The table lists distance to the site's neighbours, maximum gap near the Fermi level, substitution energy and change in volume per atom for 12 selenium-doped crystals that contain chlorine. All values were calculated with PBEsol in VASP 6.6.1.

| crystal | crystal structure | defect | mean distance to neighbours (Å) | max. gap near the Fermi level (eV) | substitution energy (eV) | change in volume (%) |
|---|---|---|---|---|---|---|
| LiInAsCl | R3m | Se-doped, cell of 28 atoms | 2.505 | 0.94 | 1.7 | -0.7 |
| LiCl | rock salt | Se-doped, cell of 54 atoms | 2.621 | 4.89 | 3.6 | 0.9 |
| NaCl | Immm | Se-doped, +0.75% biaxial strain in the (110) plane, cell of 32 atoms | 2.914 | 3.38 | 3.6 | 1.6 |
| MgAg6Cl8 | Fm-3m | Se-doped, cell of 30 atoms | 2.655 | 0.63 | 1.2 | 0.0 |
| Ca3AsCl3 | Pm-3m | Se-doped, cell of 28 atoms | 2.813 | 1.75 | 2.4 | 0.6 |
| Cs2ReCl6 | Fm-3m | Se-doped, cell of 36 atoms | 2.304 | 0.52 | 1.8 | -0.1 |
| CsRbSCl6 | F-43m | Se-doped, cell of 36 atoms | 2.407 | 2.20 | -1.1 | 0.8 |
| Cu4BrCl3 | P3m1 | Se-doped, cell of 32 atoms | 2.283 | 0.52 | 0.6 | 1.0 |
| K4Na4AsPCl2 | Pm | Se-doped, cell of 24 atoms | 3.229 | 0.21 | 0.7 | -0.8 |
| KZn2BCl2O3 | R32 | Se-doped, cell of 36 atoms | 2.332 | 2.97 | 3.1 | 1.1 |
| Ba2PCl | R-3m | Se-doped, cell of 28 atoms | 3.283 | 1.03 | 1.5 | 0.2 |
| Na2HCl | R-3m | Se-doped, −0.8% biaxial strain in the (0001) plane, cell of 28 atoms | 2.845 | 3.41 | 3.5 | 1.7 |

The maximum gap near the Fermi level and the change in volume per atom tend to increase together in this table. Se-doped Ba2PCl and Se-doped Cu4BrCl3 go against this tendency. Se-doped Ba2PCl has the larger maximum gap near the Fermi level of the two (1.03 eV against 0.52 eV). Yet its change in volume per atom is smaller: 0.2 % against 1.0 %. Another case is Se-doped LiCl compared with Se-doped NaCl. Se-doped LiCl has the larger maximum gap near the Fermi level of the two, 4.89 eV, while Se-doped NaCl has 3.38 eV. However, the change in volume per atom of Se-doped LiCl is 0.9 %, which is smaller than the value for Se-doped NaCl, 1.6 %. For Se-doped LiCl the maximum gap near the Fermi level is 4.89 eV, the largest value here. For Se-doped K4Na4AsPCl2 it is 0.21 eV, the smallest value. Defect energies are given for neutral defects. Atoms are exchanged with the pure elements.